**Results for crystals that contain silicon: elastic constant C11 and volume per atom**

For 16 crystals that contain silicon, the table gives the elastic constant C11 and volume per atom as we calculate them with PET-MAD-S 1.6, using UPET 0.3.1. The formula alone gives the mean atomic mass, so this column is not a calculated result.

```
crystal      structure  C11 (GPa)  mean atomic mass (u)  volume per atom (Å³)
Si6SnC7            R3m     419.95                 26.52                 11.16
CdMoSiO6          P312     320.97                 36.94                 11.17
Ti2MoSiC2       P6_3mc     307.37                 40.63                 11.95
Si4GeSn3C8         R3m     378.39                 39.82                 12.67
Mo2SiC            R-3m     252.06                 58.00                 12.71
ZnIr2Si2         P-3m1     291.73                101.20                 14.61
HfSi2SnC2         P3m1     284.07                 62.90                 15.04
Ti3SiGe2      P6_3/mmc     141.30                 52.82                 17.11
Y3SiF5           P-62m     121.73                 43.31                 17.48
Ru3SiGe4          P3m1     167.41                 77.73                 17.63
Si4Ge3C          P-43m     164.90                 42.78                 17.98
HfSiSe          P4/nmm     229.34                 95.18                 18.45
Ca3Hf3Si2C2      P-4m2     205.75                 73.59                 19.26
BaAl4Si3        P4/mmm      85.26                 41.19                 21.40
Si4Ge5Sn           I-4     120.48                 59.42                 22.64
Si4Ge5Sn         I-4m2     132.10                 59.42                 22.74
```

We see volume per atom and elastic constant C11 move in opposite directions in most rows: a crystal with a larger volume per atom usually has a lower elastic constant C11. The tendency does not hold for HfSiSe and Ti3SiGe2. Although HfSiSe has the larger volume per atom of the two, 18.45 Å³ against 17.11 Å³, its elastic constant C11 of 229.34 GPa is higher than the 141.30 GPa of Ti3SiGe2. The elastic constant C11 ranges from 85.26 GPa for BaAl4Si3 to 419.95 GPa for Si6SnC7.

Whether all of these crystals can be made lies outside what such calculations show, and some are known only on paper.